For 12 crystals of space group Pmma, density and lattice parameter a were computed at the TM level using VASP and are summarized in the table.

```
crystal	density (g/cm³)	a (Å)
TiAl	3.918	4.594
TiNi	6.720	4.197
TiIn	7.189	4.875
NbNi	9.041	4.356
ZrTaN2	11.093	5.526
TaNbCo4	11.449	4.710
TaNbN2	11.820	5.580
TaMoN2	12.248	5.535
VPt	14.669	4.376
NbPt	14.942	4.607
TaPt	19.480	4.623
PtW	20.764	4.482
```

- The lattice parameter a ranges from 4.197 Å for TiNi to 5.580 Å for TaNbN2.
- Lattice parameter a and density show no systematic correlation here.
- Along the series VPt 4.376 Å, NbPt 4.607 Å, TaPt 4.623 Å, the lattice parameter a increases at each step down the group.